Crystals that contain tungsten and their volume per atom and formation energy

For this table we took 11 crystals that contain tungsten and ran PET-MAD-S 1.6 calculations in UPET to get their volume per atom and formation energy. The mean atomic mass was simply worked out from each formula and was not part of the calculated results.

```
crystal          volume per atom (Å³)  formation energy (eV/atom)  mean atomic mass (u)
TaW (Fd-3m)                      16.8                      −0.068                 182.4
TaWMo (Fmm2)                     16.5                      −0.056                 153.6
TiW7 (P-4m2)                     16.2                       0.037                 166.8
TiW (Cmmm)                       16.1                      −0.055                 115.9
TiW2 (Fmmm)                      16.1                      −0.071                 138.5
W3Mo2 (Fmmm)                     15.9                       0.000                 148.7
HfW3Si6Ge2 (Cm)                  14.3                      −0.183                  87.0
HfNb3WC5 (R3m)                   11.3                      −0.616                  70.1
TaNbWC3 (Imm2)                   10.9                      −0.410                  82.3
NbWCN (P3m1)                     10.8                      −0.428                  75.7
Ta3VWC5 (Imm2)                   10.6                      −0.514                  83.8
```

TaW stood out with the largest volume per atom of the set, 16.8 Å³, and Ta3VWC5 with the smallest volume per atom, 10.6 Å³. As a tendency rather than a strict rule, the crystals with the larger volumes per atom also had the higher mean atomic masses.

HfNb3WC5 and Ta3VWC5 were among the cases that broke the trend. With 11.3 Å³, HfNb3WC5 had a volume per atom that was larger than the 10.6 Å³ of Ta3VWC5, and still its mean atomic mass of 70.1 u was lower than the 83.8 u of Ta3VWC5. TiW7 and TiW had nearly the same volume per atom, 16.2 Å³ and 16.1 Å³, but clearly different mean atomic masses, 166.8 u and 115.9 u. Among the 4 crystals that contain carbon, the average volume per atom was 10.9 Å³, against 16.0 Å³ among all the others.